Worked example: density, minimum optical phonon frequency and minimum direct gap of crystals that contain calcium

Using the unnamed code at the r2SCAN+rVV10 level, we computed the density, minimum optical phonon frequency and minimum direct gap of 8 crystals that contain calcium. The table collects these results.

| crystal | structure | density (g/cm³) | min. optical phonon at Γ (cm⁻¹) | minimum direct gap (eV) |
|---|---|---|---|---|
| CaH2 | fluorite | 1.778 | 696.02 | 3.433 |
| Ca4P2O | I4/mmm | 2.639 | 109.80 | 1.820 |
| Ca4As2O | I4/mmm | 3.460 | 108.65 | 1.785 |
| Ca4Sb2O | I4/mmm | 3.948 | 84.17 | 1.508 |
| Ca4Bi2O | I4/mmm | 5.404 | 62.60 | 1.444 |
| CaSe2 | I4/mmm | 4.152 | 24.08 | 0.810 |
| Ca2TaInO6 | P4/mmm | 5.929 | −155.76 | 3.251 |
| Ca4TaNbAl2O12 | I4/mmm | 4.928 | −239.01 | 1.728 |

Compare the minimum optical phonon frequency with the density: where the first is higher, the second is usually lower. The tendency does not hold for Ca4Bi2O and CaSe2. The minimum optical phonon frequency of Ca4Bi2O is higher, 62.60 cm⁻¹ against 24.08 cm⁻¹, but its density, 5.404 g/cm³, is higher than that of CaSe2, 4.152 g/cm³. The phonon frequencies listed here include negative numbers. These should be read as imaginary frequencies, which mean that this form of the structure is not stable.